For 8 point defects in crystals that contain oxygen, gap between filled and empty levels, maximum shift of a host atom and outward shift of the neighbours were calculated with PBEsol in the unnamed code and are tabulated below.

| crystal | crystal structure | defect | gap between filled and empty levels (eV) | max. shift of a host atom (Å) | mean outward shift of neighbours (Å) |
|---|---|---|---|---|---|
| MgZn2O3 | P6_3mc | Zn-on-Mg antisite, cell of 48 atoms | 1.2 | 0.02 | 0.008 |
| In2O3 | Ia-3 | O vacancy, cell of 39 atoms | 0.8 | 0.10 | 0.002 |
| Zr3GeO8 | I-42m | O vacancy (3-fold site), cell of 47 atoms | 1.1 | 0.15 | −0.030 |
| Mg7ZnO8 | Cmmm | Mg vacancy (site 3 of 4), cell of 63 atoms | 0.0 | 0.18 | 0.158 |
| HfTiO4 | P2_1 | Ti vacancy, cell of 23 atoms | 0.0 | 0.35 | 0.188 |
| Mg3TeO6 | R-3 | Te-on-Mg antisite, cell of 40 atoms | 0.6 | 0.44 | 0.215 |
| Ba4Ti2PtO10 | Cmce | Ti vacancy, cell of 33 atoms | 0.0 | 0.55 | 0.169 |
| Al2H2SO3 | – | S vacancy, sheet, cell of 31 atoms | 3.0 | 1.59 | −1.411 |

Crystals with a larger gap between filled and empty levels mostly have a smaller outward shift of the neighbours. One departure: the Te-on-Mg antisite in Mg3TeO6 exceeds the Mg vacancy in Mg7ZnO8 in gap between filled and empty levels (0.6 eV against 0.0 eV), while its outward shift of the neighbours of 0.215 Å is larger than the 0.158 Å of the Mg vacancy in Mg7ZnO8.